Crystals of three elements and their formation energy and elastic constant C12

For 9 crystals of three elements, the table gives formation energy and elastic constant C12. The values come from SevenNet-l3i5 calculations run in SevenNet.

```
crystal          structure  formation energy (eV/atom)  C12 (GPa)
Cu2SnO4             spinel                       -0.83      173.0
VWC                   P3m1                       -0.27      172.8
FeNi2Pt              P-6m2                        0.03      159.2
Ga2CO                  R3m                       -0.50      138.9
TiGeO3    cubic perovskite                       -1.93      123.0
In3CuAu2             P-3m1                       -0.17       62.9
Ga2AsP               I-42d                       -0.39       50.4
Sr2NF                Fd-3m                       -1.90       34.5
Mn2NiTe4            spinel                       -0.16       32.0
```

Across these crystals, knowing the elastic constant C12 says little about the formation energy. At the top of the range in formation energy stands FeNi2Pt with 0.03 eV/atom. At the bottom stands TiGeO3 with -1.93 eV/atom.